**Calculated values of maximum shift of a host atom and gap between filled and empty levels across niobium interstitials**

We report the maximum shift of a host atom and gap between filled and empty levels of 9 niobium interstitials. Every value results from a calculation with PBEsol in VASP.

```
crystal    crystal structure                                                                    defect  max. shift of a host atom (Å)  gap between filled and empty levels (eV)
Sc2TaNbO8                 P2                                         Nb interstitial, cell of 25 atoms                           0.19                                     0.000
YScNb2O8                  P2                                         Nb interstitial, cell of 25 atoms                           0.26                                     0.035
Y2TaNbO8                  C2                                         Nb interstitial, cell of 25 atoms                           0.27                                     0.145
LaNbO4                I4_1/a                                         Nb interstitial, cell of 25 atoms                           0.33                                     0.173
Ta3NbO10                Amm2                                         Nb interstitial, cell of 29 atoms                           0.62                                     0.030
TaNbO5                  Amm2  Nb interstitial, +1% biaxial strain in the (001) plane, cell of 29 atoms                           1.02                                     0.000
NbP                   I4_1md                                         Nb interstitial, cell of 37 atoms                           1.62                                     0.000
YNbGe2O8                 I-4                                         Nb interstitial, cell of 25 atoms                           2.29                                     0.000
Na2TaNbO6                 C2                                         Nb interstitial, cell of 31 atoms                           2.67                                     0.431
```

With 2.67 Å, the Nb interstitial in Na2TaNbO6 reaches the largest maximum shift of a host atom of the set. The Nb interstitial in Sc2TaNbO8 marks the other end with 0.19 Å. Across the table, the gap between filled and empty levels gives no clear indication of the maximum shift of a host atom.